Table of band gaps for crystals of space group P31m

This table gives band gaps for 7 crystals of space group P31m. The values are not measured. They were calculated with HSE06, using VASP 6.6.1. All structures had first been relaxed with PBEsol. The properties were then calculated with another method. Only the mean atomic mass does not come from the calculations. It is computed from the formula.

```
crystal	mean atomic mass (u)	band gap (eV)
Hg6TeS5	124.3	0.31
Sn3TeSe5	97.6	0.88
Cd6TeS5	80.2	1.98
Al2Ga3InAs6	69.0	1.28
Zn6TeS5	56.7	2.96
ScAl2In3N6	44.0	2.46
Sc5AlN6	28.0	1.72
```

The mean atomic mass and the band gap tend to move in opposite directions: a higher mean atomic mass usually goes with a smaller band gap. The tendency does not hold for Zn6TeS5 and Sc5AlN6. For Zn6TeS5, the mean atomic mass is 56.7 u and the band gap is 2.96 eV. For Sc5AlN6, they are 28.0 u and 1.72 eV. So Zn6TeS5 has the higher mean atomic mass but the larger band gap.